# Lattice parameter a, minimum direct gap and lattice parameter b across crystals of space group P1 that contain nitrogen, calculated values

This memo covers 13 crystals of space group P1 that contain nitrogen. For each one the table gives the lattice parameter a, minimum direct gap and lattice parameter b, calculated with r2SCAN in VASP 6.6.1.

| crystal | a (Å) | minimum direct gap (eV) | b (Å) |
|---|---|---|---|
| Zn4Si3GeN8 | 5.0663 | 3.645 | 5.289 |
| Mg3Si2Ge2SnN8 | 5.2616 | 2.254 | 5.474 |
| Al3In5N8 | 5.7936 | 1.230 | 5.849 |
| Mg3ZnSi2Ge2N8 | 5.0768 | 3.889 | 5.369 |
| Mg4Si3GeN8 | 5.0270 | 4.726 | 5.325 |
| Si6Ge3Sn3N16 | 5.9758 | 3.171 | 8.133 |
| Cd4Si3GeN8 | 5.3010 | 2.302 | 5.442 |
| Al5Ga3N8 | 5.0669 | 3.885 | 5.429 |
| Mg3CdSi2Ge2N8 | 5.1473 | 3.305 | 5.428 |
| Hf3Si6Ge3N16 | 6.0444 | 3.448 | 8.060 |
| Zr3Si6Ge3N16 | 6.0720 | 3.297 | 8.068 |
| Si11GeN16 | 5.6461 | 5.075 | 7.780 |
| Si5Ge7N16 | 5.8104 | 3.875 | 7.995 |

Sorting the table by lattice parameter b puts most crystals in a similar order by lattice parameter a, so a larger lattice parameter b usually means a larger lattice parameter a. An example against the trend: Mg3Si2Ge2SnN8 has a larger lattice parameter b than Cd4Si3GeN8, 5.474 Å compared with 5.442 Å, and still a smaller lattice parameter a, 5.2616 Å compared with 5.3010 Å.